### Crystals with the antifluorite structure that contain hydrogen compared by lattice parameter a and density

Calculations with PBE in VASP give the lattice parameter a and density shown here. The set holds 6 crystals with the antifluorite structure that contain hydrogen. Unlike the other values, the mean atomic mass is not computed. It is read off the formula.

```
crystal	a (Å)	mean atomic mass (u)	density (g/cm³)
Al2H	5.499	18.32	2.19
Rh2H	5.150	68.94	10.06
H2Se	4.896	27.00	4.58
Ta2H	5.518	120.97	14.35
Mg2H	5.889	16.54	1.61
Hf2H	5.826	119.33	12.11
```

Compare lattice parameter a with mean atomic mass. No clear pattern emerges in this table. Compare the two ends. Mg2H shows the largest lattice parameter a, 5.889 Å. H2Se shows the smallest lattice parameter a, 4.896 Å.